This table gives calculated substitution energy and change in volume per atom of 11 lead-doped crystals. The calculations were done with PET-OMat-S in UPET.

| crystal | crystal structure | defect | substitution energy (eV) | change in volume (%) |
|---|---|---|---|---|
| ZnAl | R-3m | Pb-doped, cell of 32 atoms | 1.2 | 4.432 |
| Ni2Pt2SiGe3 | Pm | Pb-doped, cell of 32 atoms | 3.8 | 3.739 |
| Cr2CdSe4 | spinel | Pb-doped, cell of 28 atoms | 0.9 | 3.431 |
| Al6CoAg3 | P3m1 | Pb-doped, cell of 30 atoms | 1.3 | 3.068 |
| AlIn2Sb3 | P3m1 | Pb-doped, cell of 24 atoms | 0.6 | 2.983 |
| Ga2Ag2TeS3 | C2 | Pb-doped, cell of 32 atoms | 1.3 | 2.677 |
| GaInCdSe4 | I-4 | Pb-doped, cell of 35 atoms | 1.4 | 2.672 |
| Mg2CuAgAs2 | P-4m2 | Pb-doped, cell of 24 atoms | 1.3 | 2.573 |
| V3Al | Pm-3n | Pb-doped, cell of 32 atoms | 1.3 | 1.829 |
| Ni3Sn2S2 | R-3m | Pb-doped, cell of 28 atoms | 0.2 | 1.512 |
| Fe3Pt | Cu3Au type | Pb-doped, cell of 32 atoms | 2.2 | 1.277 |

Pb-doped ZnAl and Pb-doped Fe3Pt mark the two ends of the range in change in volume per atom, with 4.432 % and 1.277 %. Compared crystal by crystal, change in volume per atom and substitution energy follow no recognizable pattern.